We consider 11 crystals of three elements. Their density of states near the Fermi level and maximum atomic spin moment, given in the table, are results of LDA calculations carried out in GPAW 26.7.0. The crystal structures used here had previously been relaxed with PBEsol.

| crystal | structure | DOS within 0.2 eV of the Fermi level (states/eV per atom) | max. spin moment of an atom (μB) |
|---|---|---|---|
| CeIr3B | Pm-3m | 2.6 | 0.0 |
| Co2PtRh | P2/m | 1.5 | 1.9 |
| Co3Ni2Pd3 | Pmm2 | 1.2 | 1.8 |
| FePdPt2 | P4/mmm | 1.2 | 3.0 |
| Al2CoNi3 | P4mm | 1.0 | 0.1 |
| FeCoS2 | R-3m | 1.0 | 2.7 |
| Fe5Co4Pd | P4/m | 1.0 | 2.6 |
| Hf2FePt3 | R-3m | 0.9 | 2.0 |
| Mg4ReN4 | P-43m | 0.9 | 0.0 |
| CrCdSi | C2 | 0.7 | 0.0 |
| BaFeO3 | P6_3/mmc | 0.3 | 1.7 |

If we separate the 5 crystals that contain iron from the rest, we find a mean maximum atomic spin moment of 2.4 μB for them and of 0.6 μB for the others. In this table, the maximum atomic spin moment and the density of states near the Fermi level show no clear relation to each other.